Volume per atom, bulk modulus, formation energy and maximum zone-centre phonon frequency without LO shift of crystals of space group P4/nmm

The volume per atom, bulk modulus, formation energy and maximum zone-centre phonon frequency without LO shift given here for 11 crystals of space group P4/nmm are calculated values (PBEsol, the unnamed code).

```
crystal   volume per atom (Å³)  bulk modulus (GPa)  formation energy (eV/atom)  max. phonon at Γ, no LO shift (cm⁻¹)
BaAl2                    28.23               29.07                     −0.2587                                 287.1
BaGa2                    26.95               30.22                     −0.4903                                 172.6
NaCdSi                   22.47               36.40                      0.0998                                 249.3
NaAgSe                   21.15               40.43                     −0.5993                                 169.3
LiAlGe                   17.96               44.44                     −0.2436                                 349.4
CaGaO                    16.07               65.27                     −1.8152                                 384.0
LaNiBP                   16.00              115.39                     −0.7471                                 646.9
NiAg2Sn                  16.14              119.45                     −0.0538                                 203.4
ThAl2Au2                 19.75              127.24                     −0.7316                                 347.5
ZrWN                     14.17              179.40                     −0.2878                                 450.9
WSiGe                    14.14              208.34                     −0.2322                                 406.2
```

For most pairs of crystals in the table, the one with the larger volume per atom has the lower bulk modulus. One deviation concerns ThAl2Au2 and CaGaO: with 19.75 Å³ against 16.07 Å³, ThAl2Au2 has the larger volume per atom, yet its bulk modulus, 127.24 GPa, is higher than the 65.27 GPa of CaGaO. With 208.34 GPa, the bulk modulus of WSiGe is the highest in the set. With 29.07 GPa, that of BaAl2 is the lowest.